### Table of density and mean nearest-neighbour distance for crystals that contain cobalt

Calculated quantities: density and mean nearest-neighbour distance. Set: 7 crystals that contain cobalt. Method: PBE. Program: the unnamed code. The mean atomic mass follows from the chemical formula and is therefore not an output of the calculations.

| crystal | structure | density (g/cm³) | mean nearest-neighbour distance (Å) | mean atomic mass (u) |
|---|---|---|---|---|
| Co5Ir3Si8 | Cm | 8.950 | 2.323 | 69 |
| CoNiAsP | P3m1 | 7.026 | 2.346 | 56 |
| TiCo4Ni3Si4 | Pm | 6.975 | 2.329 | 48 |
| ZrCoAs | P4/nmm | 6.911 | 2.592 | 75 |
| Al7Co4Ni3 | P3m1 | 5.544 | 2.448 | 43 |
| CaCo2O4 | Pmmn | 4.804 | 1.969 | 32 |
| Li4MnCo3O8 | C2/m | 4.763 | 1.976 | 24 |

Crystals with a higher density mostly have a higher mean atomic mass as well. CoNiAsP and ZrCoAs deviate from this tendency. CoNiAsP has the higher density of the two (7.026 g/cm³ against 6.911 g/cm³), yet its mean atomic mass is lower than that of ZrCoAs (56 u against 75 u). TiCo4Ni3Si4 and ZrCoAs have nearly the same density (6.975 g/cm³ and 6.911 g/cm³) but clearly different mean atomic masses (48 u and 75 u).